**Computed maximum shift of a host atom and gap between filled and empty levels for point defects in crystals that contain zinc**

Here are the maximum shift of a host atom and gap between filled and empty levels I calculated for 14 point defects in crystals that contain zinc, using PBE as implemented in SIESTA.

| crystal | crystal structure | defect | max. shift of a host atom (Å) | gap between filled and empty levels (eV) |
|---|---|---|---|---|
| Zn2CdO3 | P3m1 | O vacancy (next to 4 Zn), cell of 23 atoms | 0.28 | 0.4 |
| CdZnS2 | P3m1 | S vacancy (next to 1 Cd and 3 Zn), cell of 35 atoms | 0.94 | 1.6 |
| Zn4Te2SeS | P3m1 | Te vacancy (site 1 of 2), cell of 31 atoms | 1.12 | 0.7 |
| Mg2ZnO3 | P-3m1 | Mg-on-Zn antisite, cell of 24 atoms | 0.02 | 3.1 |
| MgZnO2 | P3m1 | Zn-on-Mg antisite (site 2 of 2), cell of 32 atoms | 0.01 | 1.5 |
| Cu2ZnSnS4 | I-4 | Cu vacancy (site 2 of 2), cell of 31 atoms | 0.09 | 0.0 |
| HgZnTe2 | R3m | Te-on-Zn antisite, cell of 28 atoms | 0.43 | 0.5 |
| Mg3ZnF8 | Pmmm | Zn-on-Mg antisite (site 2 of 3), cell of 36 atoms | 0.03 | 5.4 |
| Zn2SnO4 | spinel | Sn vacancy, cell of 27 atoms | 0.21 | 0.0 |
| BaZnAsF | P4/nmm | F vacancy, cell of 31 atoms | 0.20 | 0.0 |
| ZnH2O2 | – | O vacancy, sheet, cell of 34 atoms | 1.13 | 2.9 |
| MgZn3O4 | P-43m | Mg vacancy, cell of 31 atoms | 0.11 | 0.0 |
| ZnHgS2 | P3m1 | Hg vacancy, cell of 35 atoms | 0.35 | 0.0 |
| TiZn | CsCl type | Zn vacancy, cell of 31 atoms | 0.15 | 0.0 |

I looked for a link between the gap between filled and empty levels and the maximum shift of a host atom, but within this table there is none that stands out. If you separate out the 4 crystals that contain magnesium, their mean maximum shift of a host atom is 0.04 Å, against 0.49 Å for the remaining ones. Of all the crystals in the table, the O vacancy in ZnH2O2 has the largest maximum shift of a host atom, at 1.13 Å, while the Zn-on-Mg antisite in MgZnO2 has the smallest, at 0.01 Å.